Here are the calculated lattice parameter a and density for 10 crystals of the Cu3Au type, obtained with RPBE in VASP 6.6.1. Unlike the other columns, the mean atomic mass follows directly from the formula.

```
crystal   a (Å)  mean atomic mass (u)  density (g/cm³)
SrBi3    5.1404                178.64             8.73
GdIn3    4.7354                125.43             7.84
In3As    4.7288                104.85             6.58
Ga3Se    4.4788                 72.03             5.33
ScAl3    4.1362                 31.48             2.95
Al3Pd    3.9881                 46.84             4.90
Os3Ge    3.8962                160.83            18.06
Cu3Au    3.8241                 96.90            11.51
AlNi3    3.5993                 50.77             7.23
FeNi3    3.5819                 57.98             8.38
```

The density is highest for Os3Ge (18.06 g/cm³) and lowest for ScAl3 (2.95 g/cm³). Crystals with a higher density mostly have a higher mean atomic mass as well, though not without exceptions.

Compare FeNi3 with In3As: density 8.38 g/cm³ against 6.58 g/cm³, mean atomic mass 57.98 u against 104.85 u. The density of FeNi3 is higher, and still its mean atomic mass is lower. The volume per atom is 26.4 Å³ for In3As and 11.5 Å³ for FeNi3. That difference explains why In3As is the less dense crystal despite its heavier atoms, since density is mean atomic mass divided by volume per atom. Of the crystals, 3 contain aluminium. Their mean density is 5.03 g/cm³, that of the others 9.49 g/cm³.